# Crystals of space group C2/m: formation energy, mean nearest-neighbour distance and density

The following table holds calculated values. It gives the formation energy, mean nearest-neighbour distance and density for 8 crystals of space group C2/m. The calculations used MACE-MPA-0 in MACE 0.3.16. The mean atomic mass is fixed by the composition. It was not calculated.

```json
[
  {"crystal": "Sr4ScNbS8", "formation energy (eV/atom)": -1.7009, "mean atomic mass (u)": 53.2, "mean nearest-neighbour distance (Å)": 2.607, "density (g/cm³)": 3.43},
  {"crystal": "Zn2SeS", "formation energy (eV/atom)": -0.4589, "mean atomic mass (u)": 60.4, "mean nearest-neighbour distance (Å)": 2.559, "density (g/cm³)": 5.60},
  {"crystal": "LiAg3I4", "formation energy (eV/atom)": -0.5603, "mean atomic mass (u)": 104.8, "mean nearest-neighbour distance (Å)": 3.038, "density (g/cm³)": 5.98},
  {"crystal": "Mn3CrTe4", "formation energy (eV/atom)": -0.1273, "mean atomic mass (u)": 90.9, "mean nearest-neighbour distance (Å)": 2.847, "density (g/cm³)": 6.39},
  {"crystal": "Ti2NbN3", "formation energy (eV/atom)": -1.5173, "mean atomic mass (u)": 38.4, "mean nearest-neighbour distance (Å)": 2.117, "density (g/cm³)": 6.40},
  {"crystal": "GeSn3O8", "formation energy (eV/atom)": -1.7906, "mean atomic mass (u)": 46.4, "mean nearest-neighbour distance (Å)": 1.986, "density (g/cm³)": 6.53},
  {"crystal": "Ge3PbO8", "formation energy (eV/atom)": -1.5134, "mean atomic mass (u)": 46.1, "mean nearest-neighbour distance (Å)": 1.939, "density (g/cm³)": 7.04},
  {"crystal": "MnFeNi2", "formation energy (eV/atom)": 0.0274, "mean atomic mass (u)": 57.0, "mean nearest-neighbour distance (Å)": 2.512, "density (g/cm³)": 8.28}
]
```

Where the mean nearest-neighbour distance is larger, the density is usually lower. Compare LiAg3I4 with Sr4ScNbS8. The mean nearest-neighbour distance is larger for LiAg3I4 (3.038 Å against 2.607 Å). The density is higher for LiAg3I4 (5.98 g/cm³ against 3.43 g/cm³). This runs against the tendency.

Another counterexample involves Mn3CrTe4 and Zn2SeS. Of the two, Mn3CrTe4 has the larger mean nearest-neighbour distance: 2.847 Å, while Zn2SeS has 2.559 Å. Still, Mn3CrTe4 has a density of 6.39 g/cm³, which is higher than the 5.60 g/cm³ of Zn2SeS. MnFeNi2 has the highest density in the table, at 8.28 g/cm³. Sr4ScNbS8 has the lowest, at 3.43 g/cm³.